Band gaps for a set of crystals that contain indium

We computed the band gaps of 10 crystals that contain indium with WC in FLEUR MaX-R8.1. The values are listed below. The geometries entering these calculations come from a prior relaxation with PBE. The column with the mean atomic mass contains no calculated values. These follow from the formula of each crystal.

```
crystal,mean atomic mass (u),band gap (eV)
InPt3 (Cu3Au type),175.0,0.00
Ga3InO6 (R3),42.0,1.79
LuGa2InO6 (Cm),52.5,1.62
CaZrIn10Rh2 (Pmmm),106.1,0.00
ScAlGaInO6 (Cm),35.2,2.50
GaIn2BiO6 (R3),60.4,1.96
Ga3InO6 (Cm),42.0,1.24
InSb (I-4m2),118.3,0.00
ZnIn4CdO8 (F-43m),54.6,0.90
In2Ag (I4/mmm),112.5,0.00
```

The mean band gap is 1.67 eV for the 6 crystals that contain oxygen and 0.00 eV for all other entries. Looking down the table, one sees that the band gap mostly runs opposite to the mean atomic mass: crystals with a higher mean atomic mass usually have a smaller band gap. A comparison of GaIn2BiO6 with Ga3InO6 (Cm) runs against this tendency: GaIn2BiO6 has a higher mean atomic mass (60.4 u against 42.0 u), and yet its band gap, 1.96 eV, is larger than the 1.24 eV of Ga3InO6 (Cm).